### Elastic constant C13, formation energy, Debye temperature and elastic constant C11 for a set of crystals that contain aluminium

The table lists 10 crystals that contain aluminium with their elastic constant C13, formation energy, Debye temperature and elastic constant C11. All values were calculated with SevenNet-l3i5 in SevenNet 0.13.0.

<table>
<tr><th>crystal</th><th>C13 (GPa)</th><th>formation energy (eV/atom)</th><th>elastic Debye temperature (K)</th><th>C11 (GPa)</th></tr>
<tr><td>YScAl2O6 (P-3m1)</td><td>142.6</td><td>-3.22</td><td>669.2</td><td>262</td></tr>
<tr><td>CaLaAlO4 (I4mm)</td><td>128.2</td><td>-3.19</td><td>543.1</td><td>240</td></tr>
<tr><td>ScAl3O6 (R3)</td><td>112.3</td><td>-3.10</td><td>838.7</td><td>386</td></tr>
<tr><td>BaAlGaO3F2 (P-62c)</td><td>53.1</td><td>-2.90</td><td>401.7</td><td>135</td></tr>
<tr><td>ScAlSiO (R-3m)</td><td>69.6</td><td>-1.40</td><td>409.6</td><td>137</td></tr>
<tr><td>AlInS3 (P6_3/mmc)</td><td>50.5</td><td>-0.71</td><td>330.6</td><td>113</td></tr>
<tr><td>Sr4Al3GaGe4 (P-6m2)</td><td>22.9</td><td>-0.49</td><td>259.9</td><td>92</td></tr>
<tr><td>TiAl6Co6 (P6/mmm)</td><td>90.2</td><td>-0.46</td><td>505.4</td><td>265</td></tr>
<tr><td>AlNi7 (I4/mmm)</td><td>170.7</td><td>-0.22</td><td>447.6</td><td>247</td></tr>
<tr><td>SrLiAl (P6_3/mmc)</td><td>11.9</td><td>-0.06</td><td>251.1</td><td>49</td></tr>
</table>

Of all crystals here, SrLiAl has the highest formation energy. Its value is -0.06 eV/atom. The lowest formation energy belongs to YScAl2O6, with -3.22 eV/atom. In most cases, a crystal with a higher formation energy has a lower Debye temperature. This is a tendency, not a law. Among the departures from this tendency is TiAl6Co6. Its formation energy of -0.46 eV/atom exceeds the -2.90 eV/atom of BaAlGaO3F2, whereas its Debye temperature (505.4 K) is higher than the 401.7 K found for BaAlGaO3F2. The same happens with AlNi7 and AlInS3. Here AlNi7 has the higher formation energy (-0.22 eV/atom, while AlInS3 has -0.71 eV/atom). Still, AlNi7 has the higher Debye temperature: 447.6 K against 330.6 K. Split the table in two. The 5 crystals that contain oxygen have a mean formation energy of -2.76 eV/atom. The remaining ones average -0.39 eV/atom. Some of these crystals exist only on paper. Calculations like these do not show which ones can be made.